**Calculated volume per atom, maximum zone-centre phonon frequency without LO shift and minimum optical phonon frequency for crystals that contain nickel**

Below are calculated values of the volume per atom, maximum zone-centre phonon frequency without LO shift and minimum optical phonon frequency for 7 crystals that contain nickel. The method throughout was MACE-MPA-0+D3(BJ), run in MACE 0.3.16.

| crystal | volume per atom (Å³) | max. phonon at Γ, no LO shift (cm⁻¹) | min. optical phonon at Γ (cm⁻¹) |
|---|---|---|---|
| LuNiBi (half-Heusler) | 21.102 | 167.7 | 135.9 |
| HfNiGe (half-Heusler) | 16.288 | 231.6 | 190.0 |
| TiNiGe (half-Heusler) | 14.599 | 250.7 | 234.6 |
| NiCl2 (R-3m) | 20.762 | 254.5 | 155.5 |
| NiP2 (C2/c) | 14.147 | 400.8 | 166.1 |
| NiRuSi2 (P2_1) | 11.764 | 403.3 | 130.2 |
| Li2NiH4 (I4/mmm) | 7.815 | 1908.1 | 295.5 |

The volume per atom is largest for LuNiBi (21.102 Å³) and smallest for Li2NiH4 (7.815 Å³). Volume per atom and maximum zone-centre phonon frequency without LO shift broadly run against each other here: a larger volume per atom usually comes with a lower maximum zone-centre phonon frequency without LO shift. Compare NiCl2 and HfNiGe. Although NiCl2 has the larger volume per atom (20.762 Å³, with 16.288 Å³ for HfNiGe), its maximum zone-centre phonon frequency without LO shift is higher, at 254.5 cm⁻¹ against 231.6 cm⁻¹.